We ran PBEsol calculations in SIESTA 5.4.2 on 8 crystals that contain lutetium and collected their band gap and formation energy in the table below. We list the mean atomic mass for reference only, since it comes from the formula and not from the calculations.

```
crystal    structure  band gap (eV)  mean atomic mass (u)  formation energy (eV/atom)
Lu2ScGaO6      P-6m2           2.84                 56.06                      −3.233
LuGaO3      P6_3/mmc           2.21                 58.54                      −2.834
LuAuO2      P6_3/mmc           2.20                100.98                      −2.257
LuScFe4O8       C2/m           0.00                 40.81                      −2.096
RbLuS2          R-3m           2.01                 81.14                      −1.993
LuScNi4O8       C2/m           0.00                 41.62                      −1.836
Lu4O           Pm-3m           0.00                143.18                      −1.174
Lu2Pd2Si      P4/mbm           0.00                118.17                      −0.798
```

The formation energy and the band gap mostly move in opposite directions here, with a few crystals out of step. Take RbLuS2 (formation energy −1.993 eV/atom, band gap 2.01 eV) and LuScFe4O8 (formation energy −2.096 eV/atom, band gap 0.00 eV). The first has the higher formation energy, but its band gap is larger, which goes against the trend.